For 8 films with (100) faces that contain oxygen, the minimum direct gap, ionisation energy and electron affinity given below were obtained from AM05 calculations performed in SIESTA 5.4.2. Geometries were taken from a prior relaxation with PBEsol.

```
crystal	crystal structure	film	minimum direct gap (eV)	ionisation energy (eV)	electron affinity (eV)
SiO2(100)	rutile	14.7 Å	4.47	8.4	3.96
HfTiO4(100)	P-42_1m	7.1 Å	2.61	7.4	4.79
Zn2GeSn2O8(100)	C2/m	10.4 Å	2.11	7.0	5.10
ZrHfO4(100)	Cmmm	10.2 Å	2.60	6.8	4.27
InHO2(100)	Pmn2_1	8.2 Å	1.50	6.1	4.60
HfO2(100)	P4_2/nmc	7.1 Å	3.80	5.7	1.93
BaCaZr2O6(100)	Imm2	8.8 Å	3.56	5.7	2.12
Ba2CaB2O6(100)	C2/m	4.2 Å	2.67	3.1	0.41
```

The smallest minimum direct gap in the table is that of InHO2(100) (1.50 eV), and the largest minimum direct gap is that of SiO2(100) (4.47 eV). Crystals with a larger electron affinity tend to have a smaller minimum direct gap. SiO2(100) and Ba2CaB2O6(100) depart from this tendency. SiO2(100) has the larger electron affinity (3.96 eV against 0.41 eV), yet its minimum direct gap (4.47 eV) is larger than that of Ba2CaB2O6(100) (2.67 eV).